**Debye temperature, longitudinal speed of sound and shear modulus for a set of crystals that contain tellurium**

For 15 crystals that contain tellurium, the table gives the Debye temperature, longitudinal speed of sound and shear modulus. The calculations used PET-OMat-S as implemented in UPET.

```json
[
  {"crystal": "Li3TaTe2Se2", "structure": "Cmm2", "elastic Debye temperature (K)": 111.9, "longitudinal speed of sound (km/s)": 2.0, "shear modulus (GPa)": 4},
  {"crystal": "FeBiTe3", "structure": "cubic perovskite", "elastic Debye temperature (K)": 110.7, "longitudinal speed of sound (km/s)": 2.8, "shear modulus (GPa)": 8},
  {"crystal": "VAgTe2", "structure": "R-3m", "elastic Debye temperature (K)": 125.5, "longitudinal speed of sound (km/s)": 2.9, "shear modulus (GPa)": 8},
  {"crystal": "Tl2Te5", "structure": "I4/m", "elastic Debye temperature (K)": 124.5, "longitudinal speed of sound (km/s)": 2.2, "shear modulus (GPa)": 11},
  {"crystal": "NaZn2AlTe4", "structure": "I-42m", "elastic Debye temperature (K)": 174.7, "longitudinal speed of sound (km/s)": 3.4, "shear modulus (GPa)": 12},
  {"crystal": "Cd5Te2Se2S", "structure": "Cm", "elastic Debye temperature (K)": 177.7, "longitudinal speed of sound (km/s)": 3.4, "shear modulus (GPa)": 15},
  {"crystal": "In3AgAs2Te2", "structure": "P-4m2", "elastic Debye temperature (K)": 189.9, "longitudinal speed of sound (km/s)": 3.5, "shear modulus (GPa)": 18},
  {"crystal": "ZnTe", "structure": "zinc blende", "elastic Debye temperature (K)": 199.6, "longitudinal speed of sound (km/s)": 3.5, "shear modulus (GPa)": 19},
  {"crystal": "HgTe", "structure": "rock salt", "elastic Debye temperature (K)": 154.0, "longitudinal speed of sound (km/s)": 2.9, "shear modulus (GPa)": 19},
  {"crystal": "Pb2TeSe", "structure": "R-3m", "elastic Debye temperature (K)": 161.6, "longitudinal speed of sound (km/s)": 3.0, "shear modulus (GPa)": 19},
  {"crystal": "SmLuTe2", "structure": "R-3m", "elastic Debye temperature (K)": 178.2, "longitudinal speed of sound (km/s)": 3.3, "shear modulus (GPa)": 22},
  {"crystal": "Cd4Te3S", "structure": "Pm-3m", "elastic Debye temperature (K)": 206.4, "longitudinal speed of sound (km/s)": 3.5, "shear modulus (GPa)": 23},
  {"crystal": "NiGeTeS", "structure": "R3m", "elastic Debye temperature (K)": 266.5, "longitudinal speed of sound (km/s)": 4.1, "shear modulus (GPa)": 29},
  {"crystal": "Ba2FeTeO6", "structure": "Fm-3m", "elastic Debye temperature (K)": 313.9, "longitudinal speed of sound (km/s)": 4.9, "shear modulus (GPa)": 33},
  {"crystal": "CrMoTe2C2", "structure": "P2/m", "elastic Debye temperature (K)": 371.6, "longitudinal speed of sound (km/s)": 5.4, "shear modulus (GPa)": 58}
]
```

The Debye temperature tends to be higher in crystals whose longitudinal speed of sound is higher. The tendency does not hold for NaZn2AlTe4 and SmLuTe2. Although the longitudinal speed of sound of NaZn2AlTe4 is higher (3.4 km/s against 3.3 km/s), its Debye temperature is lower (174.7 K against 178.2 K). CrMoTe2C2 has the highest longitudinal speed of sound, at 5.4 km/s, and Li3TaTe2Se2 the lowest, at 2.0 km/s.